# Crystals of three elements and their effective electron mass, band gap and effective hole mass

Calculations with PBE in VASP gave the effective electron mass, band gap and effective hole mass of 11 crystals of three elements. The table shows the results. All structures were first relaxed with PBEsol. The calculations here used those structures.

```
crystal,electron mass (mₑ),band gap (eV),hole mass (mₑ)
HfSiC2 (P3m1),0.74,0.783,0.8
AlPO4 (I-4),0.55,5.734,5.0
Cu4SeO (P-43m),0.51,1.163,0.5
SiSn3O8 (C2),0.29,1.351,2.3
Cd8SeS7 (P3m1),0.12,0.811,0.4
Si3GeO8 (P3),0.62,4.699,1.9
LaNbO4 (Cmmm),0.77,2.002,1.3
Rb2GeSe3 (C2/m),0.96,1.479,1.6
Sc2GaN3 (P-3m1),0.39,0.775,0.7
Y2Si2O7 (C2/m),0.53,4.973,2.5
Cs3I2Br (Cmmm),0.30,3.955,0.9
```

The effective hole mass tends to follow the band gap. When the band gap is larger, the effective hole mass is mostly larger. Cs3I2Br and SiSn3O8 break the pattern. The band gap is 3.955 eV for Cs3I2Br and 1.351 eV for SiSn3O8. The effective hole mass is 0.9 mₑ for Cs3I2Br and 2.3 mₑ for SiSn3O8, so that of Cs3I2Br is smaller.

A mean band gap of 1.151 eV holds for the 3 crystals that contain selenium. The other crystals have a mean band gap of 3.034 eV. The smallest band gap belongs to Sc2GaN3 (0.775 eV). The largest belongs to AlPO4 (5.734 eV).